This table gathers 9 crystals of space group Pnma that contain phosphorus and gives the formation energy and volume per atom of each, as PBE predicts them in VASP 6.6.1.

| crystal | formation energy (eV/atom) | volume per atom (Å³) |
|---|---|---|
| WP | -0.382 | 14.6 |
| MoP | -0.594 | 14.6 |
| MgAgP | -0.306 | 17.7 |
| HfVP | -1.084 | 15.0 |
| CrP | -0.556 | 12.1 |
| NbNiP | -0.849 | 13.1 |
| DyMn3P3 | -0.690 | 16.0 |
| MgAuP | -0.320 | 17.9 |
| Tb2ErFeP2 | -1.033 | 20.1 |

No crystal here has a formation energy above that of MgAgP, -0.306 eV/atom, and none falls below that of HfVP, -1.084 eV/atom. This set of crystals reveals no clear connection between the formation energy and the volume per atom.